We report here the formation energy and band gap of 10 crystals of space group R-3m that contain phosphorus, as calculated at the r2SCAN level in GPAW. The mean atomic mass is not a calculated quantity but follows directly from the chemical formula.

| crystal | formation energy (eV/atom) | mean atomic mass (u) | band gap (eV) |
|---|---|---|---|
| K4HgP2 | −0.50 | 60 | 1.299 |
| Na4HgP2 | −0.47 | 51 | 1.254 |
| K4CdP2 | −0.48 | 47 | 1.183 |
| Li4ZnP2 | −0.66 | 22 | 1.104 |
| Rb4HgP2 | −0.47 | 86 | 1.051 |
| Cs4HgP2 | −0.49 | 113 | 1.033 |
| Li4HgP2 | −0.62 | 41 | 0.797 |
| NaTaP2 | −0.64 | 66 | 0.000 |
| ZnP3 | 0.04 | 40 | 0.000 |
| SnP3 | −0.03 | 53 | 0.000 |

The series Li4HgP2 0.797 eV, Na4HgP2 1.254 eV, K4HgP2 1.299 eV, Rb4HgP2 1.051 eV, Cs4HgP2 1.033 eV differs only in one element, taken successively down a group, but the band gap shows no monotonic trend along it. Within this set, the band gap does not vary with the formation energy in any systematic way. Averaged over the 5 crystals that contain mercury, the band gap is 1.087 eV. For the other crystals the mean is 0.457 eV.